The values in the following table are the density and volume per atom of 17 crystals of two elements. I obtained them from SevenNet-0 calculations carried out in SevenNet 0.13.0. The column of mean atomic mass needs no calculation, since the formula fixes it.

| crystal | density (g/cm³) | volume per atom (Å³) | mean atomic mass (u) |
|---|---|---|---|
| CaF2 (Pnma) | 3.357 | 12.87 | 26 |
| Al2Cu (P-3m1) | 4.449 | 14.62 | 39 |
| LaB6 (Pm-3m) | 4.714 | 10.25 | 29 |
| CrH2 (fluorite) | 5.194 | 5.76 | 18 |
| InSn3 (I-42d) | 6.790 | 28.79 | 118 |
| NiSb3 (Im-3) | 7.166 | 24.56 | 106 |
| YAg3 (Fm-3m) | 8.144 | 21.03 | 103 |
| Mn3Ga (Pm-3n) | 8.361 | 11.65 | 59 |
| Rh3Te4 (C2/m) | 8.619 | 22.54 | 117 |
| Fe3Pd (Cu3Au type) | 8.747 | 13.00 | 68 |
| Co2Ni (CdI2 type) | 8.983 | 10.88 | 59 |
| CuRu (WC type) | 10.287 | 13.29 | 82 |
| Pd3Sn (Cu3Au type) | 10.972 | 16.57 | 109 |
| Ta3Au (Pm-3n) | 16.994 | 18.07 | 185 |
| TaW (Cmmm) | 17.699 | 17.11 | 182 |
| LuPt3 (Cu3Au type) | 18.627 | 16.94 | 190 |
| MnIr3 (Cu3Au type) | 18.890 | 13.88 | 158 |

I find the largest volume per atom for InSn3 and the smallest for CrH2, at 28.79 Å³ and 5.76 Å³ respectively. I see a general tendency for the volume per atom to be larger in crystals whose mean atomic mass is higher. Compare LuPt3 and NiSb3. Although the mean atomic mass of LuPt3 (190 u) is higher than that of NiSb3 (106 u), the volume per atom of LuPt3 (16.94 Å³) is smaller than that of NiSb3 (24.56 Å³). Likewise, MnIr3 runs against the tendency when set beside YAg3: its mean atomic mass is higher (158 u against 103 u), while its volume per atom is smaller (13.88 Å³ against 21.03 Å³).